**Crystals that contain gallium: minimum direct gap, bulk modulus and transverse speed of sound**

The table lists the minimum direct gap, bulk modulus and transverse speed of sound of 15 crystals that contain gallium. All values were calculated with LDA in CP2K 2026.2.

<table>
<tr><th>crystal</th><th>structure</th><th>minimum direct gap (eV)</th><th>bulk modulus (GPa)</th><th>transverse speed of sound (km/s)</th></tr>
<tr><td>AlGaSbAs</td><td>R3m</td><td>0.48</td><td>64.13</td><td>2.801</td></tr>
<tr><td>GaBN2</td><td>R3m</td><td>3.50</td><td>255.16</td><td>5.153</td></tr>
<tr><td>GaB2P3</td><td>Imm2</td><td>0.65</td><td>137.12</td><td>5.441</td></tr>
<tr><td>AlGa3P4</td><td>P-4m2</td><td>1.49</td><td>89.78</td><td>3.795</td></tr>
<tr><td>Ga2AsP</td><td>P3m1</td><td>0.81</td><td>81.05</td><td>3.209</td></tr>
<tr><td>AlGaIn2Sb4</td><td>P-4m2</td><td>0.15</td><td>51.20</td><td>2.221</td></tr>
<tr><td>AlGaAg2S4</td><td>I-4</td><td>1.30</td><td>79.66</td><td>2.241</td></tr>
<tr><td>Ga3Sb2P</td><td>Imm2</td><td>0.17</td><td>64.72</td><td>2.724</td></tr>
<tr><td>GaAgTe2</td><td>I-42d</td><td>0.25</td><td>53.59</td><td>1.797</td></tr>
<tr><td>Al3GaSb4</td><td>P-43m</td><td>0.69</td><td>56.60</td><td>2.646</td></tr>
<tr><td>GaN</td><td>rock salt</td><td>3.00</td><td>244.08</td><td>4.671</td></tr>
<tr><td>Al3GaO6</td><td>R3</td><td>5.04</td><td>243.98</td><td>5.503</td></tr>
<tr><td>ScGaIn2O6</td><td>R3</td><td>2.59</td><td>194.90</td><td>3.405</td></tr>
<tr><td>Ga2AsP</td><td>P-4m2</td><td>1.01</td><td>81.47</td><td>3.234</td></tr>
<tr><td>Al2GaInSb4</td><td>Cm</td><td>0.47</td><td>53.50</td><td>2.417</td></tr>
</table>

Of all entries, GaBN2 has the highest bulk modulus (255.16 GPa). AlGaIn2Sb4 has the lowest (51.20 GPa). Where the transverse speed of sound is higher, the bulk modulus is usually higher too.

Compare AlGaSbAs and AlGaAg2S4. The transverse speed of sound is 2.801 km/s for AlGaSbAs and 2.241 km/s for AlGaAg2S4. The bulk modulus of AlGaSbAs, 64.13 GPa, is nevertheless lower than that of AlGaAg2S4, 79.66 GPa. A second deviation occurs for GaB2P3 and GaN. Although the transverse speed of sound of GaB2P3 is higher (5.441 km/s against 4.671 km/s), its bulk modulus is lower (137.12 GPa against 244.08 GPa). With almost equal transverse speeds of sound (5.441 km/s and 5.503 km/s), GaB2P3 and Al3GaO6 still differ in bulk modulus: 137.12 GPa against 243.98 GPa. The mean bulk modulus is 58.03 GPa over the 5 crystals that contain antimony and 146.08 GPa over the remaining ones.